For 12 films with (11-20) faces I give here the band gap and mean nearest-neighbour distance. The values come from my own calculations with vdW-DF-cx, run in SIESTA.

```
crystal           crystal structure                    film  band gap (eV)  mean nearest-neighbour distance (Å)
CuIr(11-20)                    R-3m                   4.0 Å            0.0                               2.5226
Li(11-20)                      R-3m                   6.1 Å            0.0                               3.0071
W3Mo2N5(11-20)                    –  7 Å, Mo at the surface            0.0                               2.1371
LiCrSeS(11-20)                  R3m                   5.4 Å            0.0                               2.4093
Ta2W3N5(11-20)                    –  7 Å, Ta at the surface            0.0                               2.1405
InCuO2(11-20)                   R3m                   5.2 Å            0.0                               1.9656
WN(11-20)                         –   7 Å, W at the surface            0.0                               2.1392
GaInTe2(11-20)                 R-3m                   4.3 Å            0.7                               2.9029
Al2CuAgO4(11-20)              P-6m2                   5.8 Å            1.2                               1.8596
SrCd2SbP(11-20)                P3m1                   4.5 Å            1.2                               2.7586
LiAgCl2(11-20)                  R3m                   6.0 Å            3.0                               2.4114
LiCl(11-20)                wurtzite                  11.8 Å            5.9                               2.3736
```

The mean nearest-neighbour distance does not follow the band gap in any clear way here. Of the crystals listed, Li(11-20) has the largest mean nearest-neighbour distance, 3.0071 Å, and Al2CuAgO4(11-20) the smallest, 1.8596 Å.